Static permittivity, refractive index, volume per atom and minimum direct gap for a set of crystals of space group Fm-3m

This table contains 18 crystals of space group Fm-3m together with their static permittivity, refractive index, volume per atom and minimum direct gap, each calculated with r2SCAN as implemented in the unnamed code.

```
crystal,static relative permittivity,long-wavelength refractive index,volume per atom (Å³),minimum direct gap (eV)
Ba2ZrTiO6,126.97,2.265,13.736,2.808
Sr2NbInO6,120.62,2.060,13.656,4.194
Ca2TaAlO6,111.78,2.006,11.274,4.149
Ba2ZnMoO6,38.31,2.219,13.340,2.707
Ba2ScTaO6,38.10,2.134,13.969,3.628
Ba2LaSbO6,36.78,1.999,16.280,4.942
Sr2NbGaO6,34.38,2.092,12.292,3.812
Sr2NbAlO6,25.59,2.058,11.806,3.496
Ba2TaAlO6,24.33,2.077,12.674,4.137
Ba2LuSbO6,20.28,2.006,14.631,4.400
Li2PtH6,12.33,1.961,8.320,4.920
PbF3,7.62,1.637,22.750,3.021
Rb2SnCl6,6.42,1.654,29.299,3.051
CaTiF6,5.88,1.432,17.492,5.390
Cs2PtBr6,5.66,1.885,35.028,1.626
CaZrF6,5.39,1.378,19.416,7.701
CaHfF6,5.16,1.369,19.232,8.252
Cs2SiF6,4.89,1.403,19.482,8.094
```

Crystals with a higher static permittivity tend to have a higher refractive index, although not without exception. An exception is Ca2TaAlO6: its static permittivity is higher than that of Sr2NbGaO6 (111.78 against 34.38), yet its refractive index is lower (2.006 against 2.092). The mean static permittivity is 57.71 over the 10 entries that contain oxygen and 6.67 over all other entries.